Calculated density of states near the Fermi level and shear modulus of crystals that contain aluminium

For 6 crystals that contain aluminium, the table reports density of states near the Fermi level and shear modulus as obtained from calculations with rev-vdW-DF2. These calculations were carried out in VASP.

```
crystal  structure  DOS within 0.2 eV of the Fermi level (states/eV per atom)  shear modulus (GPa)
AlBAsN         R3m                                                        0.1               103.73
AlP          P-6m2                                                        0.2                 7.59
AlNi     CsCl type                                                        0.4                73.08
AlCo     CsCl type                                                        0.4               112.70
AlRu     CsCl type                                                        0.8               110.15
Ta3AlC       Pm-3m                                                        1.4                 7.09
```

Of the crystals listed, AlCo has the highest shear modulus, at 112.70 GPa. The lowest shear modulus belongs to Ta3AlC, at 7.09 GPa. The shear modulus and the density of states near the Fermi level do not appear to be related in any clear way in these data.